We calculated the densities of states near the Fermi level of 12 crystals of three elements. The method was LDA. The program was ABINIT. The results are collected in the table below. The crystal structures were relaxed before these calculations. This was done with another method, r2SCAN. The column with the mean atomic mass needs no calculation. You can get it from the formula alone.

```
crystal	structure	mean atomic mass (u)	DOS within 0.2 eV of the Fermi level (states/eV per atom)
Ga2SbP	R3m	73.0	0.04
Si2GePb5	Cm	145.6	0.19
MgSiAs2	P3m1	50.6	0.23
SrPbO3	cubic perovskite	68.6	0.31
BaWO3	cubic perovskite	73.8	0.34
ZrNbN2	R-3m	53.0	0.37
ZrSiC2	Pmm2	35.8	0.40
NbPbO3	cubic perovskite	69.6	0.41
IrRuO4	Cmmm	59.5	0.47
InTl2Bi3	P4/mmm	191.8	0.48
TaSiC2	P-4m2	58.3	0.53
NbAlRh2	P4/mmm	81.4	0.55
```

Which crystal has the highest density of states near the Fermi level? The answer is NbAlRh2, with 0.55 states/eV per atom. The lowest density of states near the Fermi level is found for Ga2SbP, with 0.04 states/eV per atom. Does the mean atomic mass depend on the density of states near the Fermi level here? The table gives no clear sign of it.